Shear modulus, band gap, mean nearest-neighbour distance and Poisson's ratio across crystals with the wurtzite structure

For 7 crystals with the wurtzite structure, the shear modulus, band gap, mean nearest-neighbour distance and Poisson's ratio were computed at the GFN1-xTB level with tblite 0.8.0. The table gives the results.

```
crystal,shear modulus (GPa),band gap (eV),mean nearest-neighbour distance (Å),Poisson's ratio
CuBr,12,2.21,2.515,0.39
CuCl,12,1.79,2.385,0.40
CuI,18,2.70,2.682,0.35
SiGe,38,0.46,2.465,0.28
GeC,109,2.98,2.005,0.22
BP,137,2.57,1.979,0.17
BN,361,9.66,1.564,0.14
```

The table shows a tendency for the Poisson's ratio to drop as the shear modulus rises. Among the 3 crystals that contain copper, the shear modulus averages 14 GPa. Outside this group the average is 161 GPa.